Calculations with PBEsol in the unnamed plane-wave code give the maximum atomic spin moment and density of states near the Fermi level of the 7 films that contain cobalt shown in the table.

<table>
<tr><th>crystal</th><th>crystal structure</th><th>film</th><th>max. spin moment of an atom (μB)</th><th>DOS within 0.2 eV of the Fermi level (states/eV per atom)</th></tr>
<tr><td>MnCoNiPd(110)</td><td>–</td><td>8 Å, Co at the surface</td><td>3.377</td><td>1.122</td></tr>
<tr><td>CoCu3(001)</td><td>Cmcm</td><td>5.3 Å</td><td>1.732</td><td>0.915</td></tr>
<tr><td>CrCo2Pd3O6(010)</td><td>C2/m</td><td>12.8 Å</td><td>2.156</td><td>0.457</td></tr>
<tr><td>Sr2CoCu2S2O2(100)</td><td>I4/mmm</td><td>5.7 Å</td><td>1.929</td><td>0.330</td></tr>
<tr><td>Fe2Co4Ni(100)</td><td>C2/m</td><td>14.9 Å</td><td>2.651</td><td>1.062</td></tr>
<tr><td>Al2CoAg(110)</td><td>P4/mmm</td><td>4.0 Å</td><td>0.521</td><td>0.681</td></tr>
<tr><td>CoNiRu2(110)</td><td>Pmmm</td><td>4.2 Å</td><td>1.093</td><td>1.322</td></tr>
</table>

The maximum atomic spin moment of these crystals shows no clear dependence on their density of states near the Fermi level.